Crystals of space group I4/mmm that contain silicon: calculated density and volume per atom

I ran PBE calculations in VASP 6.6.1 for 10 crystals of space group I4/mmm that contain silicon, and the table gives the resulting density and volume per atom. The mean atomic mass did not need a calculation and simply followed from the chemical formula.

| crystal | mean atomic mass (u) | density (g/cm³) | volume per atom (Å³) |
|---|---|---|---|
| LaPt2Si2 | 117.0 | 10.5 | 18.5 |
| Hf4Co4Si7 | 76.4 | 9.1 | 13.9 |
| ZrHf2Si2N5 | 57.4 | 8.7 | 11.0 |
| PrAg2Si2 | 82.6 | 7.0 | 19.4 |
| ZrFe2Si2 | 51.8 | 6.2 | 13.8 |
| Nb2Si2C3 | 39.7 | 5.7 | 11.6 |
| NiRu2Si6 | 47.7 | 5.4 | 14.6 |
| Co4RuSi10 | 41.2 | 5.2 | 13.3 |
| CrSi2 | 36.1 | 5.0 | 11.9 |
| Si2Sb2O | 63.1 | 3.8 | 27.4 |

Of all the crystals in the table, LaPt2Si2 came out with the highest density, 10.5 g/cm³, while Si2Sb2O came out with the lowest density, 3.8 g/cm³. There was a general tendency for a higher density to go with a higher mean atomic mass. This did not hold for Nb2Si2C3 compared with Si2Sb2O. With a higher density of 5.7 g/cm³ against 3.8 g/cm³, Nb2Si2C3 still had a lower mean atomic mass, 39.7 u against 63.1 u. Density is the mean atomic mass over the volume per atom. For Si2Sb2O the volume per atom was 27.4 Å³, against 11.6 Å³ for Nb2Si2C3, which was enough to make Si2Sb2O the less dense crystal even with its heavier atoms. As is usual for PBE, the volumes were probably slightly too large and the densities correspondingly slightly too low.